Table of change in volume per atom, density of states near the Fermi level and distance to the site's neighbours for point defects in crystals that contain nitrogen

The table lists the change in volume per atom, density of states near the Fermi level and distance to the site's neighbours of 9 point defects in crystals that contain nitrogen, calculated with PBEsol in VASP.

\begin{tabular}{lrrrrr}
\hline
crystal & crystal structure & defect & change in volume (\%) & DOS within 0.4 eV of the Fermi level (states/eV per atom) & mean distance to neighbours (Å) \\
\hline
W3Mo5N8 & P-6m2 & 12.5\% S & 4.8 & 0.5 & 2.46 \\
Al2Ga2AsN3 & Pm & 16.7\% C & -0.1 & 0.0 & 1.99 \\
Zr3CN2 & P-6m2 & 5.56\% Mo & -1.1 & 0.3 & 2.22 \\
HfTi3N4 & Cmmm & 12.5\% O & 0.7 & 0.4 & 2.25 \\
Hf2TiCN2 & P3m1 & B-doped, cell of 24 atoms & 1.0 & 0.3 & 2.23 \\
In3AsPN & P3m1 & 25\% O & 3.0 & 0.1 & 2.53 \\
TiN & rock salt & Rh-doped, cell of 32 atoms & 0.6 & 0.5 & 2.14 \\
ZrHf3N4 & P4/mmm & B-doped, cell of 32 atoms & 1.2 & 0.3 & 2.27 \\
ScTiN2 & P4/mmm & Al-doped, cell of 32 atoms & -1.6 & 0.3 & 2.07 \\
\hline
\end{tabular}

The distance to the site's neighbours and the change in volume per atom tend to rise together: a larger distance to the site's neighbours usually comes with a larger change in volume per atom. The tendency does not hold for Zr3CN2 with 5.56% Mo and Al2Ga2AsN3 with 16.7% C. Although Zr3CN2 with 5.56% Mo has a larger distance to the site's neighbours (2.22 Å against 1.99 Å), its change in volume per atom of -1.1 % is smaller than the -0.1 % of Al2Ga2AsN3 with 16.7% C. The change in volume per atom ranges from -1.6 % for Al-doped ScTiN2 to 4.8 % for W3Mo5N8 with 12.5% S.